The table below gives the formation energy and mean nearest-neighbour distance of 9 crystals that contain arsenic. I calculated all values with PBE+D3(BJ) in the unnamed plane-wave code.

```
crystal        structure  formation energy (eV/atom)  mean nearest-neighbour distance (Å)
Si3As4             P-43m                      -0.007                               2.3969
BiAsTe2             P3m1                      -0.082                               2.9444
Sb2As2Te3SeS2        P-1                      -0.130                               2.6367
AsPS3             P2_1/c                      -0.228                               2.1690
Bi3AsTe3Se3          R3m                      -0.253                               2.9349
Al2AsN              P3m1                      -0.420                               2.2350
Sc2Bi2AsCl          P3m1                      -0.653                               2.8879
Y2Bi2AsCl           P3m1                      -0.733                               2.9629
As2O3             P2_1/c                      -1.186                               1.8123
```

Sorting the crystals by mean nearest-neighbour distance does not bring their formation energies into any recognizable pattern. With a mean nearest-neighbour distance of 2.9444 Å, BiAsTe2 is close to Y2Bi2AsCl at 2.9629 Å. Their formation energies, -0.082 eV/atom and -0.733 eV/atom, are clearly different.